For 10 crystals of space group R-3c, the table gives the formation energy and band gap as calculated with PBE in CP2K. Unlike the other columns, the mean atomic mass comes directly from the formula rather than from the calculations.

```
crystal	formation energy (eV/atom)	band gap (eV)	mean atomic mass (u)
YAlO3	-3.3048	5.07	32.78
Rb4PbCl6	-1.7913	4.31	69.25
CsRb3PbCl6	-1.7879	4.17	73.56
ScBO3	-3.0042	4.13	20.75
LaScO3	-3.4762	4.02	46.37
Sr3CaPtO6	-2.3161	2.28	54.00
GaBiO3	-1.2966	2.19	65.34
YAlS3	-1.4387	1.42	42.41
YAlSe3	-1.1662	0.69	70.56
Al5Ru	-0.2534	0.00	39.33
```

The formation energy mostly decreases as the band gap increases: a larger band gap usually comes with a lower formation energy. The tendency does not hold for Rb4PbCl6 and LaScO3. With a band gap of 4.31 eV, Rb4PbCl6 exceeds LaScO3 (4.02 eV) in this respect, but its formation energy of -1.7913 eV/atom is higher than that of LaScO3, which is -3.4762 eV/atom. For the 4 crystals that contain aluminium, we find a mean band gap of 1.79 eV. The remaining crystals average 3.52 eV. With 5.07 eV, YAlO3 tops the table in band gap, and Al5Ru comes last with 0.00 eV.